Films with (110) faces: computed density of states near the Fermi level and work function

For 10 films with (110) faces, the density of states near the Fermi level and work function were calculated with r2SCAN using VASP 6.6.1. The values are given below. Geometries were taken from a previous relaxation with PBEsol.

| crystal | crystal structure | film | DOS within 0.2 eV of the Fermi level (states/eV per atom) | work function (eV) |
|---|---|---|---|---|
| TiAlRu2(110) | Heusler | 4.3 Å | 1.00 | 4.63 |
| HfTiSi4(110) | F222 | 6.3 Å | 0.48 | 4.00 |
| ScAl(110) | CsCl type | 11.8 Å | 0.52 | 3.81 |
| AlCo(110) | CsCl type | 6.0 Å | 0.73 | 4.87 |
| Y2AuHgPb2(110) | – | 10 Å, Hg at the surface | 0.62 | 4.35 |
| In2Te(110) | C2/m | 12.4 Å | 0.31 | 4.24 |
| Li2InAg(110) | F-43m | 6.9 Å | 0.41 | 3.78 |
| VIr(110) | P4/mmm | 5.8 Å | 1.17 | 4.88 |
| TiRuO4(110) | I4_1md | 9.3 Å | 0.53 | 6.55 |
| Ti2CuAu(110) | P4mm | 6.8 Å | 0.93 | 4.47 |

A larger work function mostly goes together with a higher density of states near the Fermi level in this table. An exception is found for TiRuO4(110) and TiAlRu2(110): TiRuO4(110) has the larger work function of the two (6.55 eV against 4.63 eV), yet its density of states near the Fermi level is lower (0.53 states/eV per atom against 1.00 states/eV per atom). In terms of density of states near the Fermi level, VIr(110) comes out on top with 1.17 states/eV per atom, and In2Te(110) at the bottom with 0.31 states/eV per atom.